For 8 point defects in crystals that contain nitrogen, the following table gives the change in volume per atom and distance to the site's neighbours. These values come from calculations with GFN1-xTB, carried out in tblite.

| crystal | crystal structure | defect | change in volume (%) | mean distance to neighbours (Å) |
|---|---|---|---|---|
| B4PN3 | Pmm2 | C-doped, cell of 32 atoms | −4.752 | 1.620 |
| Ti5CN4 | I4/m | Sn-doped, cell of 30 atoms | −2.106 | 2.121 |
| B3P2N | Cmc2_1 | O-doped, cell of 48 atoms | 1.343 | 1.787 |
| BN | zinc blende | O-doped, cell of 54 atoms | 1.983 | 1.723 |
| SiN2 | Pa-3 | Ga-doped, cell of 24 atoms | 2.659 | 2.056 |
| Ti3CN2 | P-3m1 | 25% B | 2.949 | 2.187 |
| Ti4C3N | Pm-3m | Cl-doped, cell of 32 atoms | 3.350 | 2.318 |
| Ti6C5N | P-3m1 | 16.7% Hf | 3.678 | 2.289 |

If we order the crystals by distance to the site's neighbours, we see that those with a larger distance to the site's neighbours mostly also have a larger change in volume per atom, though not in every case. Sn-doped Ti5CN4 and O-doped BN run against this tendency. Sn-doped Ti5CN4 has the larger distance to the site's neighbours (2.121 Å against 1.723 Å), while its change in volume per atom of −2.106 % is smaller than the 1.983 % of O-doped BN. The two ends of the table in change in volume per atom are Ti6C5N with 16.7% Hf, with 3.678 %, and C-doped B4PN3, with −4.752 %, the former having the largest change in volume per atom and the latter the smallest change in volume per atom.